The following values of the outward shift of the neighbours, defect formation energy, maximum gap near the Fermi level and maximum shift of a host atom refer to 18 point defects in crystals that contain tellurium and were obtained from LDA calculations performed with VASP 6.6.1.

```
crystal      crystal structure                                                                defect  mean outward shift of neighbours (Å)  defect formation energy (eV)  max. gap near the Fermi level (eV)  max. shift of a host atom (Å)
Cd2TeS                    P3m1                   Cd vacancy (next to 3 S and 1 Te), cell of 35 atoms                                −0.082                           2.3                               0.398                          0.372
GeSb2Te3Se                   –                            Te-on-Se antisite, sheet, cell of 28 atoms                                 0.090                           0.2                               0.266                          0.169
CdHgTeSe                  P3m1                                          Se vacancy, cell of 35 atoms                                −0.309                           2.0                               0.243                          0.848
BiSb3Te6                     –              Sb-on-Te antisite (site 5 of 6), sheet, cell of 20 atoms                                −0.101                           1.0                               0.628                          0.112
Sb2TeSe2                     –           Sb vacancy (next to 3 Se and 3 Te), sheet, cell of 34 atoms                                −0.194                           2.0                               0.517                          0.435
MgCdTe2                   P3m1                                   Mg-on-Cd antisite, cell of 36 atoms                                −0.020                          −1.0                               1.395                          0.025
ScSnSbTe4                    –                            Sn-on-Sb antisite, sheet, cell of 28 atoms                                 0.025                          −0.3                               0.533                          0.037
ScBiTeSeS                    –     Te-on-S antisite (next to 2 Bi and 4 Sc), sheet, cell of 20 atoms                                 0.142                           1.3                               0.577                          0.260
SbAsTe2S                     –              Sb-on-Te antisite (3-fold site), sheet, cell of 35 atoms                                −0.163                           0.6                               0.791                          0.311
MgZnCdHgTe4                I-4                                   Cd-on-Mg antisite, cell of 32 atoms                                 0.019                           0.9                               0.637                          0.020
Sb4Te3S3                  C2/m                            Te vacancy (3-fold site), cell of 29 atoms                                −0.139                           1.3                               0.261                          0.449
Cd3TeS2                   P3m1  Te vacancy, −3% biaxial strain in the (0001) plane, cell of 23 atoms                                −0.325                           1.2                               0.457                          0.649
Pb4Te3Se                  R-3m                     Se-on-Te antisite (site 2 of 2), cell of 32 atoms                                −0.099                          −0.2                               0.269                          0.105
BiSbTe3                      –                                   Sb vacancy, sheet, cell of 19 atoms                                −0.472                           1.6                               0.502                          2.444
Cd5HgTe6                  P3m1                     Te-on-Cd antisite (site 2 of 5), cell of 36 atoms                                 0.165                           2.2                               0.241                          0.418
TlBiTeSe                   R3m                                   Te-on-Se antisite, cell of 28 atoms                                 0.118                           0.4                               0.260                          0.181
GeBiSbTe4                    –           Te vacancy (next to 3 Bi and 3 Ge), sheet, cell of 27 atoms                                −0.076                           1.6                               0.357                          0.208
MgTe               zinc blende                                          Te vacancy, cell of 31 atoms                                −0.408                           1.8                               1.820                          0.408
```

In general, a higher defect formation energy goes together with a larger maximum shift of a host atom in this set, although the relation is not strict. The tendency does not hold for the Cd vacancy in Cd2TeS and the Sb vacancy in BiSbTe3. With a defect formation energy of 2.3 eV, the Cd vacancy in Cd2TeS exceeds the Sb vacancy in BiSbTe3 (1.6 eV) in this respect, but its maximum shift of a host atom of 0.372 Å is smaller than that of the Sb vacancy in BiSbTe3, which is 2.444 Å. The defect formation energy ranges from −1.0 eV for the Mg-on-Cd antisite in MgCdTe2 to 2.3 eV for the Cd vacancy in Cd2TeS.